**Table of maximum shift of a host atom and defect formation energy, sulfur interstitials**

12 sulfur interstitials are listed below with their maximum shift of a host atom and defect formation energy. All values were calculated with PBE+D3(BJ) in VASP.

| crystal | crystal structure | defect | max. shift of a host atom (Å) | defect formation energy (eV) |
|---|---|---|---|---|
| W4Se7S | P3m1 | S interstitial, cell of 37 atoms | 1.5 | 1.598 |
| TiSnTe2S2 | P3m1 | S interstitial, cell of 25 atoms | 1.9 | -0.060 |
| SbSI | Pnma | S interstitial, cell of 25 atoms | 1.3 | 1.244 |
| SnS2 | CdI2 type | S interstitial, cell of 28 atoms | 0.6 | 2.329 |
| InS | P-6m2 | S interstitial, cell of 33 atoms | 1.2 | 2.716 |
| TiSnS4 | P3m1 | S interstitial, cell of 25 atoms | 1.1 | 0.593 |
| Pt2Sn2SeS7 | P3m1 | S interstitial, cell of 37 atoms | 0.5 | 0.911 |
| TiSnSeS3 | P3m1 | S interstitial, cell of 25 atoms | 0.3 | 1.452 |
| SnSeS | P6_3mc | S interstitial, +1.6% biaxial strain in the (0001) plane, cell of 25 atoms | 0.5 | 0.936 |
| ZrTiS4 | P-3m1 | S interstitial, cell of 25 atoms | 0.4 | 1.504 |
| ZrHfS4 | P2/m | S interstitial, cell of 25 atoms | 1.1 | 1.256 |
| WMo3S8 | Imm2 | S interstitial, cell of 25 atoms | 1.0 | 2.836 |

Of all entries, the S interstitial in TiSnTe2S2 shows the largest maximum shift of a host atom (1.9 Å) and the S interstitial in TiSnSeS3 the smallest maximum shift of a host atom (0.3 Å). In this set, the defect formation energy is no guide to the maximum shift of a host atom.

Defect energies are for neutral defects and for atoms exchanged with the pure elements.